For 7 crystals that contain zirconium, the table reports the mean nearest-neighbour distance, net spin moment per atom and density as calculated with PBEsol in VASP 6.6.1. The formula of each crystal fixes its mean atomic mass, so this column is not a calculated result.

```json
[
  {"crystal": "Zr2HfCr", "structure": "Pmmm", "mean atomic mass (u)": 103.23, "mean nearest-neighbour distance (Å)": 2.9030, "net moment per atom (μB)": 0.444, "density (g/cm³)": 8.9},
  {"crystal": "SrZrFe2O6", "structure": "P4/mmm", "mean atomic mass (u)": 38.65, "mean nearest-neighbour distance (Å)": 2.0017, "net moment per atom (μB)": 0.424, "density (g/cm³)": 6.3},
  {"crystal": "ZrCrAgS4", "structure": "P2_1/m", "mean atomic mass (u)": 54.19, "mean nearest-neighbour distance (Å)": 2.4659, "net moment per atom (μB)": 0.386, "density (g/cm³)": 4.8},
  {"crystal": "Zr3VN4", "structure": "Pm-3m", "mean atomic mass (u)": 47.58, "mean nearest-neighbour distance (Å)": 2.2381, "net moment per atom (μB)": 0.218, "density (g/cm³)": 7.0},
  {"crystal": "ZrHfV2O8", "structure": "C222", "mean atomic mass (u)": 41.63, "mean nearest-neighbour distance (Å)": 1.9476, "net moment per atom (μB)": 0.164, "density (g/cm³)": 5.6},
  {"crystal": "BaSrZrVO6", "structure": "F-43m", "mean atomic mass (u)": 46.31, "mean nearest-neighbour distance (Å)": 2.1233, "net moment per atom (μB)": 0.100, "density (g/cm³)": 6.0},
  {"crystal": "ZrCoH3", "structure": "Cmcm", "mean atomic mass (u)": 30.64, "mean nearest-neighbour distance (Å)": 1.7287, "net moment per atom (μB)": 0.071, "density (g/cm³)": 6.7}
]
```

A larger net spin moment per atom generally goes along with a larger mean nearest-neighbour distance in this table, although the trend is not strict. Compared with Zr3VN4, SrZrFe2O6 has a larger net spin moment per atom (0.424 μB against 0.218 μB) and still a mean nearest-neighbour distance that is smaller (2.0017 Å against 2.2381 Å).

At 0.444 μB, the net spin moment per atom of Zr2HfCr is the largest in the table. The smallest net spin moment per atom belongs to ZrCoH3, with 0.071 μB. The mean net spin moment per atom is 0.161 μB for the 3 crystals that contain vanadium and 0.331 μB for all other entries.